**Computed maximum atomic spin moments of crystals that contain manganese**

For 13 crystals that contain manganese, maximum atomic spin moments were calculated with rev-vdW-DF2 in VASP. The table sums up what came out. All structures used here come from an earlier relaxation with PBEsol. Unlike the other columns, mean atomic mass follows from the chemical formula alone.

```
crystal             mean atomic mass (u)  max. spin moment of an atom (μB)
NaLiMn3Te4 (Cm)                       78                              4.20
Li2Mn3Te4 (Cm)                        77                              4.12
V2MnCoO7 (C2)                         30                              4.04
LiMg6MnO8 (P4/mmm)                    21                              3.60
Mn3Ni2Pt (Pmma)                       80                              3.57
MnTe (Cmcm)                           91                              3.44
MnGaNi2 (Heusler)                     61                              3.24
MnSb (NiAs type)                      88                              2.79
MnCoNi2 (Pmmm)                        58                              2.79
Mn3Ni3AsP2 (P-6)                      53                              2.29
LaMnSi (P4/nmm)                       74                              1.80
MnAs (Pnma)                           65                              1.67
ScHfMn4 (F-43m)                       74                              0.52
```

We could not find any clear link between mean atomic mass and maximum atomic spin moment in these results.